**Calculated Fermi velocities of crystals that contain oxygen**

For a first look at crystals that contain oxygen, the table shows the Fermi velocities of 7 of them, as calculated with LDA in FLEUR. The crystal structures themselves come from an earlier relaxation with PBEsol, a separate method. One column is different from the rest: the mean atomic mass follows from the formula and is not a calculated result.

```
crystal,mean Fermi velocity (×10⁵ m/s),mean atomic mass (u)
LiNiSO (P3m1),3.12,28
LiVSO (P3m1),2.49,26
Ti2CO (R-3m),4.90,31
VO (rock salt),4.49,33
In2CO (R-3m),5.03,64
CoPdSeO (R3m),2.01,65
ReO3 (ReO3 type),8.65,59
```

For this set of crystals, there is no clear link between the Fermi velocity and the mean atomic mass.